The table below lists 13 films with (100) faces. For each crystal it gives the work function and density of states near the Fermi level. All values were calculated with revPBE in SIESTA 5.4.2. Keep in mind how the structures were prepared. They were relaxed earlier with PBE.

| crystal | crystal structure | film | work function (eV) | DOS within 0.2 eV of the Fermi level (states/eV per atom) |
|---|---|---|---|---|
| Hf4CuAu(100) | C2/m | 5.7 Å | 3.07 | 2.19 |
| HfTiSi2(100) | Pmn2_1 | 5.6 Å | 3.60 | 0.50 |
| CuAuSn8(100) | C222 | 6.7 Å | 3.71 | 0.39 |
| LaIrGe3(100) | I4mm | 4.5 Å | 4.00 | 0.67 |
| HfPtSi2(100) | Pmn2_1 | 8.2 Å | 4.03 | 0.38 |
| TaIrSi2(100) | Pmn2_1 | 10.3 Å | 4.26 | 0.43 |
| ZrMoTe8(100) | P422 | 6.6 Å | 4.28 | 0.63 |
| NiIrGe2(100) | Pmn2_1 | 7.3 Å | 4.34 | 0.60 |
| Ni2SiGe(100) | P2_1 | 14.0 Å | 4.34 | 0.43 |
| CoNiIrSi6(100) | I4mm | 5.8 Å | 4.64 | 0.39 |
| NiSi(100) | Pnma | 5.2 Å | 4.70 | 0.75 |
| CuSe2(100) | Pnnm | 5.1 Å | 4.86 | 0.60 |
| WO2(100) | rutile | 5.0 Å | 5.89 | 0.54 |

The work function is largest for WO2(100). Its value is 5.89 eV. The work function is smallest for Hf4CuAu(100). Its value is 3.07 eV. We looked for a connection between the density of states near the Fermi level and the work function. In this table, none is clearly visible.